## Calculated extinction coefficient at 193 nm, refractive index at 193 nm and minimum direct gap of crystals of four elements

The values in this table come from HSE06 calculations in VASP and cover the extinction coefficient at 193 nm, refractive index at 193 nm and minimum direct gap of 9 crystals of four elements. The mean atomic mass in the table follows from the formula and is not a calculated result.

```
crystal,structure,extinction coefficient at 193 nm,refractive index at 193 nm,minimum direct gap (eV),mean atomic mass (u)
MgGe2SeS2,I4/mmm,1.804,1.58,0.879,52.1
Mg4ZnSnO6,P-3m1,0.574,1.99,1.458,31.4
ScAg2AsS4,P2/m,2.045,1.62,1.475,58.0
ScAg2SbS4,P2/m,1.984,1.65,1.631,63.8
MgBe3Ge4P8,C2,2.876,2.32,1.857,36.9
CuSiPS,R3m,2.101,2.09,1.867,38.7
ScAg2BiS4,P2/m,1.936,1.61,2.225,74.7
AlGaTeS2,Pmm2,1.887,2.72,3.321,57.7
Ba2TaBiO6,C2/m,1.095,2.64,3.598,76.1
```

The highest extinction coefficient at 193 nm belongs to MgBe3Ge4P8 (2.876), the lowest to Mg4ZnSnO6 (0.574). In this table, the extinction coefficient at 193 nm and the mean atomic mass show no clear relation.